## Computed values of distance to the site's neighbours and change in volume per atom for point defects in crystals that contain zirconium

Every value in the table below is a calculated one: SevenNet was used with SevenNet-0+D3(BJ) to obtain the distance to the site's neighbours and change in volume per atom of 7 point defects in crystals that contain zirconium.

| crystal | crystal structure | defect | mean distance to neighbours (Å) | change in volume (%) |
|---|---|---|---|---|
| BaZrO3 | cubic perovskite | 14.3% Nb | 2.04 | -1.0 |
| ZrHfSe2S2 | P3m1 | N-doped, +1% biaxial strain in the (0001) plane, cell of 24 atoms | 2.09 | 0.0 |
| ZrHfS4 | P-3m1 | Nb-doped, cell of 54 atoms | 2.48 | -1.0 |
| ZrS3 | P2_1/m | 25% V, +2% biaxial strain in the (001) plane | 2.55 | -2.1 |
| ZrTiPb2O6 | Pmm2 | 16.7% P | 2.68 | 16.7 |
| ZrSnSe4 | P-3m1 | Bi-doped, cell of 24 atoms | 2.86 | -1.7 |
| ZrHfSe3S | P3m1 | Bi-doped, cell of 24 atoms | 2.99 | 5.1 |

At one end of the range is Bi-doped ZrHfSe3S, whose distance to the site's neighbours is largest in the table at 2.99 Å, and at the other end is BaZrO3 with 14.3% Nb, whose distance to the site's neighbours is smallest, at 2.04 Å. If you compare the change in volume per atom with the distance to the site's neighbours crystal by crystal, no clear trend appears.